### Point defects in crystals that contain zinc and their maximum shift of a host atom and defect formation energy

The table lists the maximum shift of a host atom and defect formation energy of 9 point defects in crystals that contain zinc. All values were calculated with PET-OMat-S in UPET 0.3.1.

<table>
<tr><th>crystal</th><th>crystal structure</th><th>defect</th><th>max. shift of a host atom (Å)</th><th>defect formation energy (eV)</th></tr>
<tr><td>Zn5Se2S3</td><td>R3m</td><td>Se-on-S antisite (site 2 of 3), cell of 30 atoms</td><td>0.09</td><td>0.2</td></tr>
<tr><td>Ta4Zn5</td><td>I4/mmm</td><td>Ta-on-Zn antisite (14-fold site), cell of 27 atoms</td><td>0.12</td><td>0.8</td></tr>
<tr><td>Zn3Ni2Si</td><td>Fd-3m</td><td>Zn vacancy, cell of 23 atoms</td><td>0.09</td><td>1.1</td></tr>
<tr><td>ZnCdTeSe</td><td>Cm</td><td>Zn vacancy, +2.25% biaxial strain in the (11-20) plane, cell of 31 atoms</td><td>0.13</td><td>2.4</td></tr>
<tr><td>Zn2TeSe</td><td>P-4m2</td><td>Te vacancy, cell of 31 atoms</td><td>0.86</td><td>2.7</td></tr>
<tr><td>Zn4Te2SeS</td><td>Amm2</td><td>Te vacancy, cell of 31 atoms</td><td>1.60</td><td>2.9</td></tr>
<tr><td>ZnBeSe2</td><td>R3m</td><td>Zn vacancy, cell of 27 atoms</td><td>0.22</td><td>2.9</td></tr>
<tr><td>Zn5CdSe2S4</td><td>P3m1</td><td>Se-on-Zn antisite (site 5 of 5), cell of 36 atoms</td><td>0.22</td><td>3.4</td></tr>
<tr><td>MgZnO2</td><td>Cm</td><td>Zn interstitial, cell of 37 atoms</td><td>0.89</td><td>4.2</td></tr>
</table>

- As a rule, the defect formation energy is higher where the maximum shift of a host atom is larger. The rule is not strict.
- An exception: the Te vacancy in Zn2TeSe has a larger maximum shift of a host atom than the Zn vacancy in ZnBeSe2 (0.86 Å against 0.22 Å). Its defect formation energy is lower all the same (2.7 eV against 2.9 eV).
- For the 3 crystals that contain tellurium, the maximum shift of a host atom averages 0.86 Å. The remaining crystals average 0.27 Å.